### Calculated volume per atom, density, birefringence and electronic permittivity of crystals that contain oxygen

We calculated the volume per atom, density, birefringence and electronic permittivity of 6 crystals that contain oxygen with BLYP, using the unnamed plane-wave code, and collected the results in the table below.

| crystal | volume per atom (Å³) | density (g/cm³) | birefringence, extraordinary less ordinary index | electronic relative permittivity |
|---|---|---|---|---|
| ZrO2 (I4_1/amd) | 14.94 | 4.57 | −0.0446 | 4.38 |
| KTaO3 (cubic perovskite) | 13.35 | 6.67 | 0.0000 | 5.38 |
| KLiTa2O6 (Fm-3m) | 13.01 | 6.43 | 0.0000 | 5.25 |
| LiTaO3 (cubic perovskite) | 12.66 | 6.19 | 0.0000 | 5.13 |
| ZrHf3O8 (P-42m) | 11.85 | 8.81 | −0.1500 | 5.06 |
| Hf3SnO8 (P-43m) | 11.67 | 9.27 | 0.0000 | 5.13 |

For the electronic permittivity, the range runs from 4.38 for ZrO2 up to 5.38 for KTaO3. There is a tendency for a higher birefringence to come with a higher electronic permittivity, with some exceptions. The trend does not hold for ZrO2 and ZrHf3O8. The birefringence is -0.0446 for ZrO2 and -0.1500 for ZrHf3O8, while the electronic permittivity is 4.38 for ZrO2, which is lower than the 5.06 of ZrHf3O8. The mean electronic permittivity is 5.25 for the group of 3 crystals that contain tantalum, against 4.86 outside that group. As is usual for BLYP, volumes run slightly large and densities slightly small compared with measurements.